## Calculated outward shift of the neighbours, maximum shift of a host atom and defect formation energy of magnesium vacancies

This table holds calculated outward shift of the neighbours, maximum shift of a host atom and defect formation energy for 10 magnesium vacancies. I ran the calculations in MACE at the MACE-MPA-0 level.

| crystal | crystal structure | defect | mean outward shift of neighbours (Å) | max. shift of a host atom (Å) | defect formation energy (eV) |
|---|---|---|---|---|---|
| LaMg7 | P4/mmm | Mg vacancy (site 3 of 4), +2% biaxial strain in the (001) plane, cell of 63 atoms | -0.3 | 0.3 | 0.1 |
| YMgAg | P-62m | Mg vacancy (9-fold site), cell of 26 atoms | -0.2 | 0.8 | 0.8 |
| MgZn3Te4 | P-43m | Mg vacancy, cell of 31 atoms | -0.2 | 0.2 | 2.5 |
| YbMg2Bi2 | P-3m1 | Mg vacancy, −1.2% biaxial strain in the (0001) plane, cell of 29 atoms | -0.1 | 0.2 | 1.4 |
| MgAl2Cu | Cmcm | Mg vacancy, cell of 31 atoms | 0.0 | 0.1 | 1.2 |
| Mg2TiGeO6 | R3 | Mg vacancy (site 2 of 2), cell of 39 atoms | 0.1 | 0.2 | 7.9 |
| MgCdSiSnO6 | R3 | Mg vacancy, cell of 69 atoms | 0.1 | 0.2 | 6.2 |
| Mg2Sn3O8 | P6_3mc | Mg vacancy (4-fold site), cell of 25 atoms | 0.2 | 0.2 | 8.1 |
| Mg2Zn2CdO5 | R3m | Mg vacancy (site 1 of 2), cell of 29 atoms | 0.3 | 0.3 | 7.6 |
| Mg3H2Cl4 | I4/mmm | Mg vacancy (4-fold site), cell of 35 atoms | 0.4 | 0.4 | 2.1 |

- As a rule, the outward shift of the neighbours and the defect formation energy rise together in this table, though not in every case.
- The tendency does not hold for the Mg vacancy in Mg3H2Cl4 and the Mg vacancy in Mg2TiGeO6. The outward shift of the neighbours of the Mg vacancy in Mg3H2Cl4 is larger (0.4 Å against 0.1 Å), but its defect formation energy (2.1 eV) is lower than that of the Mg vacancy in Mg2TiGeO6 (7.9 eV).
- The tendency likewise fails for the Mg vacancy in MgAl2Cu and the Mg vacancy in MgZn3Te4. With 0.0 Å, the Mg vacancy in MgAl2Cu has the larger outward shift of the neighbours of the two (the Mg vacancy in MgZn3Te4: -0.2 Å), and still its defect formation energy of 1.2 eV is lower than the 2.5 eV of the Mg vacancy in MgZn3Te4.
- The outward shift of the neighbours ranges from -0.3 Å for the Mg vacancy in LaMg7 to 0.4 Å for the Mg vacancy in Mg3H2Cl4.

All defects are treated as neutral. Their energies refer to exchange of atoms with the pure elements.